This table holds calculated density, volume per atom and formation energy for 10 crystals of space group Cmcm. The method was SevenNet-l3i5, and the program SevenNet 0.13.0.

```
crystal,density (g/cm³),volume per atom (Å³),formation energy (eV/atom)
SrCuBiS3,5.49,23.0,-0.910
BaFe2S3,4.72,20.3,-1.027
Ag2SiO3,5.22,15.5,-1.384
LiNbO3,3.32,14.8,-2.371
SrZrO3,5.24,14.4,-3.237
Cu2O,5.96,13.3,-0.323
Co6Ir,10.68,12.1,0.149
Fe2Ni,8.14,11.6,-0.052
NaMgF3,3.03,11.4,-3.248
CdAl2O4,5.56,9.8,-2.337
```

In general, the density is higher where the formation energy is higher. BaFe2S3 and SrZrO3 do not follow the tendency. The formation energy is -1.027 eV/atom for BaFe2S3 and -3.237 eV/atom for SrZrO3, so higher for BaFe2S3, while the density of BaFe2S3 (4.72 g/cm³) is lower than that of SrZrO3 (5.24 g/cm³). The highest formation energy in the table is that of Co6Ir, at 0.149 eV/atom, and the lowest is that of NaMgF3, at -3.248 eV/atom.